Films that contain aluminium: ionisation energy, band gap and electron affinity

We start with a table of 13 films that contain aluminium. Its columns show the ionisation energy, band gap and electron affinity, each calculated with SIESTA 5.4.2 at the PBEsol+D3 level. Before these calculations, the crystal structures were relaxed with a different method, PBE.

```
crystal           crystal structure    film  ionisation energy (eV)  band gap (eV)  electron affinity (eV)
InAlN2(11-20)                   R3m   6.7 Å                    5.25            1.0                    4.26
AlAs(110)               zinc blende   8.1 Å                    5.32            1.1                    4.18
AlSb(110)               zinc blende   8.8 Å                    4.75            0.8                    3.99
AlInAsP(11-20)                  R3m   8.2 Å                    5.23            1.3                    3.90
AlGa5N6(10-10)                 P31m  14.4 Å                    5.88            2.0                    3.89
AlGa4Sb5(11-20)                 R3m   4.4 Å                    4.82            1.1                    3.71
AlN(110)                zinc blende   4.7 Å                    5.23            1.6                    3.66
AlGa2SbAs2(010)                  Cm   4.2 Å                    5.14            1.5                    3.59
AlIn2P3(11-20)                 P3m1   4.1 Å                    5.60            2.0                    3.59
Al2InSb3(11-20)                P3m1   4.5 Å                    4.96            1.4                    3.56
AlIn2As2P(11-20)               P3m1   4.2 Å                    5.39            1.8                    3.54
Al2O3(100)                     C2/m  17.4 Å                    6.95            4.1                    2.87
LaAlO3(100)                  I4/mcm   5.4 Å                    5.66            3.7                    1.94
```

Of the crystals in the table, Al2O3(100) has the largest band gap, at 4.1 eV, and AlSb(110) has the smallest, at 0.8 eV. In most cases, a crystal whose band gap is larger has a smaller electron affinity. Compare AlGa5N6(10-10) with Al2InSb3(11-20). Although AlGa5N6(10-10) has the larger band gap of the two (2.0 eV and 1.4 eV), its electron affinity of 3.89 eV is larger than the 3.56 eV of Al2InSb3(11-20).